A survey of degrees of spin polarisation near the Fermi level in crystals of the Cu3Au type

The table below lists the calculated degrees of spin polarisation near the Fermi level of 9 crystals of the Cu3Au type, obtained with LDA in FLEUR MaX-R8.1. We used crystal structures relaxed earlier with PBE. The mean atomic mass is included for reference. It follows from the formula and is not an outcome of the calculations.

| crystal | degree of spin polarisation (%) | mean atomic mass (u) |
|---|---|---|
| Mn3Pt | 14.60 | 90 |
| MnPt3 | 31.30 | 160 |
| VAg3 | 32.66 | 94 |
| GaNi3 | 33.87 | 61 |
| NiPt3 | 40.06 | 161 |
| NiPd3 | 51.80 | 94 |
| FeNi3 | 59.79 | 58 |
| Ni3Pt | 61.91 | 93 |
| FeAg3 | 81.70 | 95 |

We find no consistent pattern linking the mean atomic mass to the degree of spin polarisation near the Fermi level in this table. VAg3 and Ni3Pt have nearly the same mean atomic mass (94 u and 93 u), yet their degree of spin polarisation near the Fermi level values differ clearly, at 32.66 % and 61.91 %.